### Effective hole mass and band gap computed for crystals of three elements

The table lists the effective hole mass and band gap of 8 crystals of three elements, calculated with LDA in PySCF. All structures had been relaxed beforehand with PBEsol.

```
crystal          structure  hole mass (mₑ)  band gap (eV)
BaLiBi            P6_3/mmc            0.11           0.38
Cd2SeS                 R3m            0.15           0.45
B3Sb2P                P3m1            0.24           0.52
TaFeSb        half-Heusler            0.94           0.97
CsPbBr3   cubic perovskite            0.14           1.50
Sr3CaSe4             Pm-3m            0.36           2.15
LaTaO4               P-4m2            3.67           2.23
LaScO3                P3m1            1.86           3.46
```

The effective hole mass and the band gap tend to rise together: a larger effective hole mass usually comes with a larger band gap. B3Sb2P and CsPbBr3 go against this tendency. B3Sb2P has the larger effective hole mass (0.24 mₑ against 0.14 mₑ), yet its band gap is smaller: 0.52 eV against 1.50 eV. The effective hole mass is largest for LaTaO4, at 3.67 mₑ, and smallest for BaLiBi, at 0.11 mₑ. The band gaps here come from LDA, which usually underestimates them compared with measurement.